Below you will find 7 crystals that contain nitrogen, together with their density and volume per atom. These numbers were calculated using the unnamed plane-wave code and PBEsol+SOC. Unlike the other columns, the mean atomic mass is simply worked out from the formula of each crystal.

```
crystal     structure  density (g/cm³)  volume per atom (Å³)  mean atomic mass (u)
LiH2N             I-4              1.2                   7.7                     6
AgH2N             I-4              4.7                  11.0                    31
Ti3CN2          P-3m1              5.4                   9.5                    31
Sc2Ga2As3N     I4/mmm              5.6                  17.4                    59
Sc2In2As3N     I4/mmm              6.0                  19.4                    70
Zr3CN2          P-3m1              7.2                  12.1                    52
Hf3CN2          P-3m1             13.6                  11.7                    96
```

Of the crystals in the table, Hf3CN2 has the highest density, at 13.6 g/cm³, and LiH2N has the lowest, at 1.2 g/cm³. As a rule, crystals with a higher mean atomic mass also have a higher density, though there are exceptions.

Compared with Zr3CN2, Sc2Ga2As3N has the higher mean atomic mass (59 u against 52 u), yet its density of 5.6 g/cm³ is lower than the 7.2 g/cm³ of Zr3CN2. Sc2Ga2As3N is the less dense of the two even though its atoms are heavier. The reason is that they take up more room: a volume per atom of 17.4 Å³ against 12.1 Å³ for Zr3CN2. Since density is mean atomic mass over volume per atom, the extra room outweighs the extra mass. The mean density is 8.7 g/cm³ for the 3 crystals that contain carbon, and 4.4 g/cm³ for those that do not.